## Calculated Young's modulus, Poisson's ratio and Debye temperature of crystals of four elements

Below are the Young's modulus, Poisson's ratio and Debye temperature of 9 crystals of four elements. These were computed, not measured. We used PBEsol as run in the unnamed code.

| crystal | structure | Young's modulus (GPa) | Poisson's ratio | elastic Debye temperature (K) |
|---|---|---|---|---|
| ZrMo3CN3 | Amm2 | 287 | 0.344 | 539 |
| ZrGePb2O6 | Amm2 | 110 | 0.323 | 313 |
| Cd2Ge2As3P | C2 | 79 | 0.292 | 274 |
| Zr2NbCN2 | I4mm | 420 | 0.245 | 691 |
| TiTa2NbN4 | Pmm2 | 537 | 0.229 | 668 |
| TaNb2VC4 | I-4m2 | 529 | 0.228 | 728 |
| HfTiSi2Ge2 | F222 | 244 | 0.205 | 480 |
| VWCN | P3m1 | 652 | 0.205 | 756 |
| HfTi2C2N | I4mm | 478 | 0.198 | 740 |

- The highest Poisson's ratio belonged to ZrMo3CN3. It came to 0.344. The lowest belonged to HfTi2C2N, at 0.198.
- We saw a tendency in the table. Where the Debye temperature was higher, the Poisson's ratio was mostly lower.
- An exception appeared with Zr2NbCN2. Its Debye temperature of 691 K exceeded the 480 K of HfTiSi2Ge2. Its Poisson's ratio of 0.245 was nonetheless higher than that of HfTiSi2Ge2, which was 0.205.
- Another case went against the trend. We compared ZrMo3CN3 with Cd2Ge2As3P. The Debye temperature was higher for ZrMo3CN3 (539 K against 274 K). The Poisson's ratio of ZrMo3CN3 was higher than that of Cd2Ge2As3P, though (0.344 against 0.292).
- Among the crystals that contain zirconium, 3 in all, the Poisson's ratio averaged 0.304. The remaining crystals averaged 0.226.